The following table reports calculated minimum direct gap, ionisation energy and electron affinity for 10 films that contain aluminium. The calculations were made with HSE06@PBE, and GPAW 26.7.0 was used throughout. Before these calculations, the structures were relaxed with a different method, r2SCAN.

```
crystal          crystal structure    film  minimum direct gap (eV)  ionisation energy (eV)  electron affinity (eV)
AlIn2Sb3(100)                I-4m2   6.9 Å                    1.152                   4.952                   4.293
Al2SbP(11-20)                 P3m1   6.1 Å                    1.540                   5.474                   4.277
Al6SbAs3P2(010)                 Cm  12.1 Å                    2.166                   5.607                   3.543
AlBPN(11-20)                  P3m1   7.9 Å                    2.505                   5.638                   3.133
Al2GaAs2P(010)                Imm2  11.9 Å                    2.321                   5.666                   3.891
AlN(001)                 rock salt   6.1 Å                    4.350                   5.699                   1.348
AlInP2(100)                  P-4m2  10.0 Å                    2.094                   5.742                   4.121
AlBN2(11-20)                   R3m   7.1 Å                    3.596                   5.746                   2.346
Al4CO4(010)                 Cmc2_1   8.6 Å                    2.196                   6.794                   4.609
TaAlO4(110)                 I4_1md   6.9 Å                    5.394                   9.172                   3.779
```

The minimum direct gap generally decreases as the electron affinity increases. Where the electron affinity is larger, the minimum direct gap is for the most part smaller. An exception is found in Al2GaAs2P(010) and Al6SbAs3P2(010). The electron affinity of Al2GaAs2P(010) is larger (3.891 eV against 3.543 eV), but its minimum direct gap, at 2.321 eV, is larger than that of Al6SbAs3P2(010), at 2.166 eV.